A computational survey of density, lattice parameter c and elastic constant C44 in crystals of the WC type

Using MACE at the MACE-MPA-0 level, I obtained the density, lattice parameter c and elastic constant C44 for 13 crystals of the WC type, as tabulated below.

```
crystal  density (g/cm³)   c (Å)  C44 (GPa)
CrC                  6.5  2.6138        102
TmSc                 6.5  5.3423         30
NbC                  7.4  2.9081         49
MoP                  7.4  3.1422        154
NbCu                 8.2  4.6397         21
MoC                  8.7  2.8543        111
CoCu                 8.9  4.2266         47
CoAg                 9.4  4.5981         35
ErLu                 9.5  5.5106         29
NiPd                10.3  4.2434         57
AgMo                10.3  4.9351         37
WC                  15.9  2.8744        231
CuIr                15.9  4.3054         67
```

Across the table, the elastic constant C44 and the lattice parameter c broadly move in opposite directions. An exception: TmSc has a higher elastic constant C44 than NbCu (30 GPa against 21 GPa), yet its lattice parameter c of 5.3423 Å is larger than the 4.6397 Å of NbCu. Along the series CrC 102 GPa, MoC 111 GPa, WC 231 GPa, the elastic constant C44 rises at every step.